### A survey of mean nearest-neighbour distance and Fermi velocity in crystals that contain gold

Listed below are 10 crystals that contain gold together with their mean nearest-neighbour distance and Fermi velocity, as calculated with rev-vdW-DF2 in CP2K.

| crystal | structure | mean nearest-neighbour distance (Å) | mean Fermi velocity (×10⁵ m/s) |
|---|---|---|---|
| AlAuN2 | R3m | 1.9576 | 2.8 |
| TiAu | P4/nmm | 2.7223 | 4.0 |
| AuBiTe2 | P3m1 | 2.8688 | 4.2 |
| AuPd | R-3m | 2.8391 | 5.0 |
| CuAuSnBi | P3m1 | 2.7512 | 7.9 |
| CuAu2Sn | Heusler | 2.8830 | 8.8 |
| Li2AuSn | F-43m | 2.8364 | 10.5 |
| Ag3Au | Cu3Au type | 2.9098 | 10.8 |
| AuSn | NiAs type | 2.8708 | 11.4 |
| Ag3Au | P4/mmm | 2.8959 | 11.4 |

The mean nearest-neighbour distance spans a range from 1.9576 Å for AlAuN2 to 2.9098 Å for Ag3Au (Cu3Au type). On the whole, the Fermi velocity is higher in crystals whose mean nearest-neighbour distance is larger, although not in every case. The tendency breaks down for AuBiTe2 and CuAuSnBi: AuBiTe2 has the larger mean nearest-neighbour distance of the two (2.8688 Å against 2.7512 Å), yet its Fermi velocity (4.2 ×10⁵ m/s) is lower than that of CuAuSnBi (7.9 ×10⁵ m/s). It is instructive to look at AuBiTe2 and AuSn. Their mean nearest-neighbour distance hardly differs (2.8688 Å, 2.8708 Å), but the Fermi velocity of AuBiTe2 is 4.2 ×10⁵ m/s and that of AuSn is 11.4 ×10⁵ m/s.